# Data on maximum shift of a host atom and outward shift of the neighbours for point defects in crystals that contain indium

Listed below are 6 point defects in crystals that contain indium with their maximum shift of a host atom and outward shift of the neighbours, as obtained from PET-OMat-S calculations in UPET.

```json
[
  {"crystal": "AlGa3In2As6", "crystal structure": "P3m1", "defect": "Ga-on-As antisite (site 4 of 6), cell of 36 atoms", "max. shift of a host atom (Å)": 0.1, "mean outward shift of neighbours (Å)": -0.013},
  {"crystal": "AlInCu2Se4", "crystal structure": "P-3m1", "defect": "In vacancy, cell of 31 atoms", "max. shift of a host atom (Å)": 0.7, "mean outward shift of neighbours (Å)": 0.019},
  {"crystal": "MgGa3InCdO8", "crystal structure": "R3m", "defect": "In-on-Ga antisite, cell of 28 atoms", "max. shift of a host atom (Å)": 0.1, "mean outward shift of neighbours (Å)": 0.118},
  {"crystal": "Al3Ga2InP6", "crystal structure": "Cm", "defect": "Ga vacancy (site 1 of 2), cell of 23 atoms", "max. shift of a host atom (Å)": 0.9, "mean outward shift of neighbours (Å)": 0.263},
  {"crystal": "Sc2AlInN4", "crystal structure": "P3m1", "defect": "Al vacancy, cell of 31 atoms", "max. shift of a host atom (Å)": 0.3, "mean outward shift of neighbours (Å)": 0.275},
  {"crystal": "In2CdS4", "crystal structure": "spinel", "defect": "In vacancy, cell of 27 atoms", "max. shift of a host atom (Å)": 1.0, "mean outward shift of neighbours (Å)": 0.521}
]
```

The largest outward shift of the neighbours in the table belongs to the In vacancy in In2CdS4 (0.521 Å), the smallest outward shift of the neighbours to the Ga-on-As antisite in AlGa3In2As6 (-0.013 Å). Crystals with a larger maximum shift of a host atom tend to have a larger outward shift of the neighbours. Against the trend, the In vacancy in AlInCu2Se4, although its maximum shift of a host atom (0.7 Å) is larger than that of the In-on-Ga antisite in MgGa3InCdO8 (0.1 Å), has an outward shift of the neighbours of 0.019 Å, which is smaller than the 0.118 Å of the In-on-Ga antisite in MgGa3InCdO8.